### Table of calculated outward shift of the neighbours and gap between filled and empty levels: point defects in crystals that contain oxygen

For 13 point defects in crystals that contain oxygen, the outward shift of the neighbours and gap between filled and empty levels were calculated with PBEsol using VASP, and the results are given in the table.

| crystal | crystal structure | defect | mean outward shift of neighbours (Å) | gap between filled and empty levels (eV) |
|---|---|---|---|---|
| AlGa2InO6 | R3 | Ga vacancy (site 2 of 2), cell of 39 atoms | 0.175 | 0.000 |
| Sc2ZnSiO6 | P2_1/c | Zn vacancy, cell of 39 atoms | 0.054 | 0.000 |
| NaLiY2O4 | P2_1 | Na-on-Y antisite (site 2 of 2), cell of 32 atoms | 0.113 | 0.000 |
| Li4GeO4 | Cmcm | Li vacancy (site 1 of 2), cell of 35 atoms | 0.100 | 0.000 |
| ZrHfO4 | P-4m2 | Hf vacancy, cell of 23 atoms | 0.063 | 0.132 |
| SiGeN2O | Cm | N vacancy (next to 2 Ge and 1 Si), cell of 29 atoms | -0.109 | 0.266 |
| Cu2O | Pn-3m | O vacancy, cell of 23 atoms | -0.325 | 0.943 |
| TaNbAg2O6 | R-3 | Nb-on-Ta antisite, cell of 40 atoms | -0.002 | 1.270 |
| MgGeO3 | Cmcm | O vacancy (4-fold site), cell of 29 atoms | 0.001 | 2.081 |
| SiGe3O8 | P2 | O vacancy (site 3 of 4), cell of 23 atoms | -0.064 | 2.208 |
| Mg3ZnO4 | Cmmm | O vacancy (next to 4 Mg and 2 Zn), −1% biaxial strain in the (001) plane, cell of 31 atoms | -0.049 | 2.450 |
| SiGeO4 | Cmmm | O vacancy (next to 1 Ge and 2 Si), cell of 23 atoms | -0.173 | 3.097 |
| SiO2 | Ima2 | O vacancy (site 1 of 3), cell of 35 atoms | -0.316 | 5.426 |

In most cases, the outward shift of the neighbours is smaller where the gap between filled and empty levels is larger. An exception to this tendency is provided by the O vacancy in Mg3ZnO4 and the O vacancy in Cu2O: the O vacancy in Mg3ZnO4 has the larger gap between filled and empty levels of the two (2.450 eV against 0.943 eV), yet its outward shift of the neighbours (-0.049 Å) is larger than that of the O vacancy in Cu2O (-0.325 Å). A further exception is given by the O vacancy in MgGeO3 and the N vacancy in SiGeN2O: the O vacancy in MgGeO3 has the larger gap between filled and empty levels (2.081 eV against 0.266 eV), yet its outward shift of the neighbours of 0.001 Å is larger than that of the N vacancy in SiGeN2O (-0.109 Å). The largest outward shift of the neighbours in the table is found for the Ga vacancy in AlGa2InO6 (0.175 Å), and the smallest outward shift of the neighbours for the O vacancy in Cu2O (-0.325 Å).